# Band gaps across a set of crystals that contain selenium

We take 16 crystals that contain selenium and compare their band gaps, calculated with HSE06 using the unnamed plane-wave code. Structure relaxation was done first, with LDA, and the values here build on those structures. The mean atomic mass column comes from the formula alone, not from the calculations.

```
crystal       structure  band gap (eV)  mean atomic mass (u)
Fe2SeO            I-4m2           0.00                  51.7
MnSe          rock salt           0.00                  67.0
ZrSiGe2Se8         C2/m           0.00                  74.7
TiSnSeO2           Pmm2           0.00                  55.5
HgPt2Se3          P-3m1           0.00                 137.9
MgSn5Se6           Cmm2           0.00                  91.0
MgZn3Sn2Se6        P31m           0.77                  77.6
GeSnSeS3           C2/m           0.81                  61.1
ZnCdTeSe            R3m           0.93                  96.1
MgZn3Pb2Se6        P31m           1.17                  92.4
GaCuTeSe     I2_12_12_1           1.26                  85.0
Sn2SeS3            R-3m           1.44                  68.8
MgZn3Hg2Se6        P31m           1.70                  91.3
SrTiSeO2           Pmm2           2.27                  49.3
MgZn3Cd2Se6        P31m           2.32                  76.6
MgZn3Be2Se6        P31m           3.44                  59.4
```

The mean band gap is 1.72 eV for the 6 crystals that contain zinc and 0.58 eV for all the others. There is no clear pattern between band gap and mean atomic mass across these crystals.